**Computed longitudinal speed of sound, heat capacity at 300 K, entropy at 298 K and Poisson's ratio of crystals of space group Pmmm that contain boron**

PET-OMAD-S calculations in UPET gave the longitudinal speed of sound, heat capacity at 300 K, entropy at 298 K and Poisson's ratio listed here for 9 crystals of space group Pmmm that contain boron.

| crystal | longitudinal speed of sound (km/s) | isobaric heat capacity at 300 K (J/(K·mol of atoms)) | entropy at 298 K (J/(K·mol of atoms)) | Poisson's ratio |
|---|---|---|---|---|
| HfAlB4 | 7.4 | 16 | 14 | 0.231 |
| YZrB4 | 8.7 | 17 | 13 | 0.144 |
| HfTaB4 | 6.6 | 17 | 15 | 0.180 |
| HfTiB4 | 8.1 | 16 | 12 | 0.140 |
| MgScB4 | 10.7 | 16 | 11 | 0.145 |
| ScHfB4 | 7.9 | 17 | 13 | 0.130 |
| YScB4 | 9.1 | 17 | 13 | 0.138 |
| HfNbB4 | 7.5 | 17 | 14 | 0.180 |
| MgTiB4 | 10.8 | 16 | 10 | 0.111 |

At the top of the range in entropy at 298 K stood HfTaB4 with 15 J/(K·mol of atoms), and at the bottom MgTiB4 with 10 J/(K·mol of atoms). In most pairs of crystals, the one with the higher entropy at 298 K had the lower longitudinal speed of sound.

Against this tendency, YScB4 had a higher entropy at 298 K than HfTiB4 (13 J/(K·mol of atoms) and 12 J/(K·mol of atoms)) but a higher longitudinal speed of sound (9.1 km/s and 8.1 km/s). Averaged over the 5 crystals that contain hafnium, the entropy at 298 K was 14 J/(K·mol of atoms). For the rest it was 12 J/(K·mol of atoms).